**Entropy at 298 K and Debye temperature across crystals of space group P-3m1**

For 10 crystals of space group P-3m1, we calculated the entropy at 298 K and Debye temperature. The calculations used PBEsol and were carried out in Quantum ESPRESSO.

| crystal | entropy at 298 K (J/(K·mol of atoms)) | elastic Debye temperature (K) |
|---|---|---|
| Cs3BrCl2 | 53.4 | 153 |
| Y3MgTl2 | 44.2 | 223 |
| Sc3Ag2Ir | 39.4 | 273 |
| BaMg2Sb2 | 39.0 | 250 |
| SrMg2Sb2 | 37.5 | 270 |
| BaCd2P2 | 37.5 | 280 |
| CaMg2Sb2 | 35.8 | 288 |
| SrAl2Si2 | 26.8 | 426 |
| CaAl2Si2 | 24.8 | 497 |
| ScIn2N3 | 21.4 | 561 |

- At the top of the entropy at 298 K scale sits Cs3BrCl2, with 53.4 J/(K·mol of atoms). At the bottom sits ScIn2N3, with 21.4 J/(K·mol of atoms).
- There is a clear tendency here. The entropy at 298 K is usually lower when the Debye temperature is higher.
- Compare Sc3Ag2Ir with BaMg2Sb2. The Debye temperature is 273 K for Sc3Ag2Ir and 250 K for BaMg2Sb2. The entropy at 298 K is 39.4 J/(K·mol of atoms) for Sc3Ag2Ir and 39.0 J/(K·mol of atoms) for BaMg2Sb2. So Sc3Ag2Ir has the higher Debye temperature but the higher entropy at 298 K.
- Moving one element down its group yields the series CaMg2Sb2 35.8 J/(K·mol of atoms), SrMg2Sb2 37.5 J/(K·mol of atoms), BaMg2Sb2 39.0 J/(K·mol of atoms). The entropy at 298 K goes up every time.